We ran PET-OMat-S in UPET 0.3.1 on 14 crystals that contain oxygen. What came out is the volume per atom and density you see in the table. The mean atomic mass isn't a calculated result. It follows straight from the formula.

| crystal | structure | volume per atom (Å³) | mean atomic mass (u) | density (g/cm³) |
|---|---|---|---|---|
| Ba2LaAg3O7 | Pmmm | 16.4 | 65.32 | 6.59 |
| NbO2 | I4_1/a | 12.3 | 41.63 | 5.63 |
| Sn2Bi2O7 | Fd-3m | 14.1 | 69.76 | 8.23 |
| TaSi2BiO8 | I-4m2 | 11.8 | 47.84 | 6.72 |
| TiNiO3 | R-3 | 10.4 | 30.91 | 4.95 |
| Hf3VO8 | P-4m2 | 10.9 | 59.53 | 9.09 |
| MoP2O8 | Pnnm | 13.9 | 25.99 | 3.10 |
| BaLaCuBO5 | P4bm | 13.4 | 47.84 | 5.93 |
| KCrAs2O7 | C2 | 18.6 | 32.08 | 2.87 |
| WP2O8 | Pnnm | 14.1 | 33.98 | 4.00 |
| Hf3WO8 | P2/m | 12.6 | 70.61 | 9.28 |
| SiGe3O8 | Pmmm | 9.3 | 31.16 | 5.55 |
| Lu2SiO5 | P2_1/c | 12.3 | 57.25 | 7.70 |
| LaCuO2 | R-3m | 18.3 | 58.61 | 5.32 |

Put the mean atomic mass next to the density. Mostly, when one goes up, so does the other. The trend isn't perfect. Compare LaCuO2 with TaSi2BiO8. Mean atomic mass: 58.61 u and 47.84 u. Density: 5.32 g/cm³ and 6.72 g/cm³. So LaCuO2 has the higher mean atomic mass, but its density is lower. Why is LaCuO2 less dense than TaSi2BiO8? Its atoms are heavier, after all. The answer is space. Each atom in LaCuO2 takes 18.3 Å³, against 11.8 Å³ in TaSi2BiO8. Density is mean atomic mass over volume per atom. So the extra room wins. One more case is Ba2LaAg3O7 against Lu2SiO5. The mean atomic mass goes 65.32 u for Ba2LaAg3O7 and 57.25 u for Lu2SiO5. The density goes 6.59 g/cm³ for Ba2LaAg3O7 and 7.70 g/cm³ for Lu2SiO5. So Ba2LaAg3O7 has the higher mean atomic mass, but its density is lower. Look at the volume per atom. For Ba2LaAg3O7 it is 16.4 Å³. For Lu2SiO5 it is 12.3 Å³. Density is mean atomic mass over volume per atom. So Ba2LaAg3O7 ends up less dense, even with the heavier atoms.